# Tabulated elastic constant C11, bulk modulus, shear modulus and lattice parameter a of crystals of the CsCl type

This memo reports the elastic constant C11, bulk modulus, shear modulus and lattice parameter a of 12 crystals of the CsCl type. All values were calculated with PBEsol using CP2K.

```
crystal  C11 (GPa)  bulk modulus (GPa)  shear modulus (GPa)  a (Å)
LiSc          50.6                36.7                 19.9  3.463
LiHg          54.4                39.9                 20.8  3.269
ZnCu         141.9               137.8                 33.6  2.918
InPd         155.3               135.4                 33.2  3.262
HfZn         158.9               127.1                 52.0  3.262
CuRu         263.5               247.3                 73.1  2.926
AlCo         297.7               190.9                117.8  2.821
FeCo         311.1               224.5                107.8  2.807
TiTc         374.1               220.8                 79.9  3.072
TiRe         382.5               249.7                 85.1  3.084
RuGe         415.7               224.6                 80.8  3.022
RuSi         532.0               273.4                120.3  2.922
```

The shear modulus ranges from 19.9 GPa for LiSc to 120.3 GPa for RuSi. In general, crystals with a higher shear modulus also have a higher elastic constant C11, although the relation is not strict. The tendency is not followed by AlCo and RuGe. Here AlCo has the higher shear modulus, 117.8 GPa compared with 80.8 GPa, while its elastic constant C11 of 297.7 GPa is lower than the value of 415.7 GPa for RuGe.